# Mean nearest-neighbour distance and surface energy of films with (110) faces that contain germanium

Below are 9 films with (110) faces that contain germanium with their mean nearest-neighbour distance and surface energy. The values come from calculations with PET-OMAD-S, run in UPET 0.3.1.

```json
[
  {"crystal": "Si2GeSn(110)", "crystal structure": "P4/mmm", "film": "10.9 Å", "mean nearest-neighbour distance (Å)": 2.609, "surface energy (J/m²)": 0.416},
  {"crystal": "HfGeTe4(110)", "crystal structure": "Cmc2_1", "film": "7.7 Å", "mean nearest-neighbour distance (Å)": 2.716, "surface energy (J/m²)": 0.601},
  {"crystal": "LiGe(110)", "crystal structure": "I4_1/a", "film": "7.0 Å", "mean nearest-neighbour distance (Å)": 2.609, "surface energy (J/m²)": 0.493},
  {"crystal": "In2Ge(110)", "crystal structure": "antifluorite", "film": "7.2 Å", "mean nearest-neighbour distance (Å)": 2.904, "surface energy (J/m²)": 0.387},
  {"crystal": "TiPtGe(110)", "crystal structure": "half-Heusler", "film": "6.2 Å", "mean nearest-neighbour distance (Å)": 2.502, "surface energy (J/m²)": 1.999},
  {"crystal": "CaBe2Ge2(110)", "crystal structure": "P4/nmm", "film": "6.0 Å", "mean nearest-neighbour distance (Å)": 2.447, "surface energy (J/m²)": 0.985},
  {"crystal": "GePb(110)", "crystal structure": "zinc blende", "film": "13.7 Å", "mean nearest-neighbour distance (Å)": 2.749, "surface energy (J/m²)": 0.586},
  {"crystal": "TiNbSi2Ge2(110)", "crystal structure": "F222", "film": "4.2 Å", "mean nearest-neighbour distance (Å)": 2.556, "surface energy (J/m²)": 1.465},
  {"crystal": "TiSiGe(110)", "crystal structure": "F222", "film": "6.4 Å", "mean nearest-neighbour distance (Å)": 2.440, "surface energy (J/m²)": 1.829}
]
```

Crystals with a larger mean nearest-neighbour distance mostly have a lower surface energy. Compare GePb(110) and Si2GeSn(110). GePb(110) has a larger mean nearest-neighbour distance, 2.749 Å against 2.609 Å. Yet its surface energy is higher, 0.586 J/m² against 0.416 J/m². Compare CaBe2Ge2(110) (mean nearest-neighbour distance 2.447 Å) with TiSiGe(110) (mean nearest-neighbour distance 2.440 Å). The mean nearest-neighbour distance is nearly the same. The surface energy is not: 0.985 J/m² against 1.829 J/m². The mean nearest-neighbour distance ranges from 2.440 Å for TiSiGe(110) to 2.904 Å for In2Ge(110).